**Table of minimum direct gap and mean nearest-neighbour distance, crystals of three elements**

Calculated values of minimum direct gap and mean nearest-neighbour distance follow for 13 crystals of three elements. Method: RPBE. Program: GPAW. The calculations do not give the mean atomic mass. The formula fixes it.

```
crystal,minimum direct gap (eV),mean atomic mass (u),mean nearest-neighbour distance (Å)
YTlS2 (R-3m),2.65,89.35,2.92
Al5InSb6 (P3m1),0.64,81.69,2.72
ZrHf3O8 (P-4m2),4.32,62.89,2.08
Ga2AsP (P-4m2),0.67,61.34,2.46
BaSnO3 (cubic perovskite),0.78,60.81,2.28
PbTiO3 (cubic perovskite),1.71,60.61,2.17
Al5InAs6 (P3m1),0.87,58.27,2.51
LaNbO4 (P-4m2),2.05,49.30,2.16
GeSnO4 (Cmmm),0.56,42.56,1.97
TiGeO3 (cubic perovskite),2.18,33.70,2.12
TiSiO4 (F-43m),4.15,23.32,1.68
ScBO3 (R-3c),4.13,20.75,1.55
AlB3N4 (P-43m),3.63,14.43,1.66
```

The mean nearest-neighbour distance of YTlS2 is the largest in the set (2.92 Å). The mean nearest-neighbour distance of ScBO3 is the smallest (1.55 Å). In most cases, a higher mean atomic mass goes with a larger mean nearest-neighbour distance. Compare ZrHf3O8 and Al5InAs6. Mean atomic mass: 62.89 u and 58.27 u. Mean nearest-neighbour distance: 2.08 Å and 2.51 Å. So ZrHf3O8 has the higher mean atomic mass but the smaller mean nearest-neighbour distance.